Crystals of the CsCl type: longitudinal speed of sound, lattice parameter a and elastic constant C11

The table below lists the longitudinal speed of sound, lattice parameter a and elastic constant C11 of 9 crystals of the CsCl type, all calculated with PET-OMAD-S in UPET.

| crystal | longitudinal speed of sound (km/s) | a (Å) | C11 (GPa) |
|---|---|---|---|
| MnSi | 7.504 | 2.767 | 318.5 |
| AlRu | 6.453 | 2.974 | 299.7 |
| LiMg | 5.907 | 3.408 | 33.5 |
| GaRu | 5.537 | 2.988 | 296.9 |
| ReW | 4.717 | 3.118 | 397.7 |
| LuZn | 3.521 | 3.426 | 105.1 |
| LuHg | 2.901 | 3.591 | 100.6 |
| SrTl | 2.367 | 4.028 | 31.3 |
| RbI | 2.294 | 4.353 | 27.7 |

Of all the entries, RbI shows the largest lattice parameter a (4.353 Å) and MnSi the smallest (2.767 Å). There is a general tendency for the longitudinal speed of sound to be lower where the lattice parameter a is larger, with some exceptions. This does not hold for LiMg and GaRu: the lattice parameter a of LiMg is larger (3.408 Å compared with 2.988 Å), but its longitudinal speed of sound is higher, 5.907 km/s against 5.537 km/s. LiMg and LuZn have nearly the same lattice parameter a (3.408 Å and 3.426 Å), yet their longitudinal speed of sound differs clearly, at 5.907 km/s and 3.521 km/s.